The table below collects the calculated work function and density of states near the Fermi level of 11 films with (100) faces, obtained with r2SCAN+SOC in the unnamed plane-wave code. All structures had first been relaxed with r2SCAN.

```
crystal	crystal structure	film	work function (eV)	DOS within 0.2 eV of the Fermi level (states/eV per atom)
Ta2Ni3(100)	P4/nmm	9.4 Å	4.243	0.771
BaMg2Ge2(100)	I4/mmm	4.6 Å	2.635	0.301
Nb8Au(100)	I4/mmm	19.3 Å	3.796	1.013
WP2(100)	C2/m	11.1 Å	4.773	0.397
La4InTe3(100)	I4/mmm	9.6 Å	3.046	0.468
ThPt2Si2(100)	P4/nmm	8.5 Å	4.102	0.530
VWN2(100)	Imm2	8.4 Å	4.585	0.373
ThBi2(100)	P4/nmm	11.3 Å	3.983	0.540
BaSi(100)	Cmcm	7.4 Å	3.138	0.752
AlCu3Pt4(100)	I4/mmm	9.9 Å	5.030	0.376
BaMgAgGe2(100)	I-4m2	9.0 Å	3.338	0.406
```

At the top of the range in work function stands AlCu3Pt4(100) with 5.030 eV, while BaMg2Ge2(100), with 2.635 eV, sits at the bottom. Here the density of states near the Fermi level and the work function appear to vary independently of each other. For the 3 crystals that contain barium, the work function averages 3.037 eV, whereas the other crystals average 4.195 eV.